Calculated ionisation energy and minimum direct gap of films with (11-20) faces

The ionisation energy and minimum direct gap of 10 films with (11-20) faces have been calculated with PBE, using GPAW 26.7.0. The results are collected in the following table. Before the values were calculated, the structures were relaxed with PBEsol.

\begin{tabular}{lrrrr}
\hline
crystal & crystal structure & film & ionisation energy (eV) & minimum direct gap (eV) \\
\hline
Ca2IN(11-20) & R-3m & 5.6 Å & 3.10 & 0.7 \\
KMgAs(11-20) & P6\_3mc & 6.7 Å & 3.69 & 0.7 \\
GaBSb2(11-20) & P3m1 & 7.9 Å & 4.56 & 0.7 \\
Al2GaSb3(11-20) & P3m1 & 10.9 Å & 4.56 & 0.9 \\
B2PN(11-20) & P3m1 & 5.8 Å & 5.28 & 1.1 \\
GeSe(11-20) & R3m & 3.9 Å & 4.86 & 1.2 \\
Si(11-20) & P6\_3/mmc & 11.5 Å, H-capped & 4.65 & 1.4 \\
Al2AsP(11-20) & R3m & 7.9 Å & 5.55 & 1.6 \\
Si3Ge(11-20) & P3m1 & 7.7 Å, H-capped & 4.76 & 2.3 \\
KTlBr2(11-20) & P-3m1 & 4.5 Å & 5.43 & 3.4 \\
\hline
\end{tabular}

Where the ionisation energy is higher, the minimum direct gap is mostly larger too. An exception is found in B2PN(11-20) and Si(11-20): the ionisation energy of B2PN(11-20) is higher (5.28 eV against 4.65 eV), yet its minimum direct gap is smaller (1.1 eV against 1.4 eV).